**Table of density of states near the Fermi level and volume per atom for crystals of two elements**

Here you find 12 crystals of two elements with their density of states near the Fermi level and volume per atom, each calculated with PBE+U in the unnamed code.

| crystal | structure | DOS within 0.2 eV of the Fermi level (states/eV per atom) | volume per atom (Å³) |
|---|---|---|---|
| CoO | rock salt | 2.302 | 9.74 |
| ScCd | CsCl type | 1.080 | 22.23 |
| NdTe | rock salt | 1.023 | 32.31 |
| Mg3Sc | Cu3Au type | 0.919 | 23.05 |
| LuMg3 | Cu3Au type | 0.782 | 24.50 |
| TmMg3 | Cu3Au type | 0.717 | 26.83 |
| FeO | rock salt | 0.698 | 10.24 |
| NdSe | rock salt | 0.682 | 26.69 |
| GdCd | CsCl type | 0.662 | 27.09 |
| NdS | rock salt | 0.551 | 23.70 |
| Mg3Cd | Cu3Au type | 0.433 | 22.13 |
| Mg3Al | Cu3Au type | 0.408 | 21.07 |

Knowing the density of states near the Fermi level of a crystal here tells you little about its volume per atom. The mean volume per atom is 27.57 Å³ for the 3 crystals that contain neodymium and 20.76 Å³ for the rest.